The table holds calculated volume per atom and density of 9 crystals of space group P4/mmm that contain silicon. Method: PBEsol. Program: Quantum ESPRESSO 7.5. The mean atomic mass follows directly from the formula. It was not calculated.

| crystal | volume per atom (Å³) | mean atomic mass (u) | density (g/cm³) |
|---|---|---|---|
| Fe2Ni2Pt5Si | 13.206 | 123 | 15.50 |
| TiNiSi2 | 12.442 | 41 | 5.43 |
| CoPdSi2 | 12.067 | 55 | 7.62 |
| Ca2TiSiO6 | 10.206 | 25 | 4.10 |
| CoNiSi2 | 10.637 | 43 | 6.78 |
| MoSiGe | 14.015 | 66 | 7.77 |
| Fe2Ni2Ir5Si | 12.352 | 122 | 16.38 |
| HfNiSi2 | 13.900 | 73 | 8.76 |
| ZrNiSi2 | 14.121 | 52 | 6.06 |

Fe2Ni2Ir5Si has the highest density in the table, 16.38 g/cm³. The lowest density belongs to Ca2TiSiO6, with 4.10 g/cm³. Sorted by mean atomic mass, the crystals show a mostly rising density. A crystal with a higher mean atomic mass usually has a higher density.

Fe2Ni2Pt5Si does not follow this. Its mean atomic mass is higher than that of Fe2Ni2Ir5Si, 123 u against 122 u. Yet its density is lower: 15.50 g/cm³ against 16.38 g/cm³. Volume per atom: 13.206 Å³ for Fe2Ni2Pt5Si, 12.352 Å³ for Fe2Ni2Ir5Si. This difference outweighs the heavier atoms of Fe2Ni2Pt5Si. So Fe2Ni2Pt5Si is less dense. Density is mean atomic mass over volume per atom. Series with one element moving down a group: TiNiSi2 5.43 g/cm³, ZrNiSi2 6.06 g/cm³, HfNiSi2 8.76 g/cm³. The density rises at each step.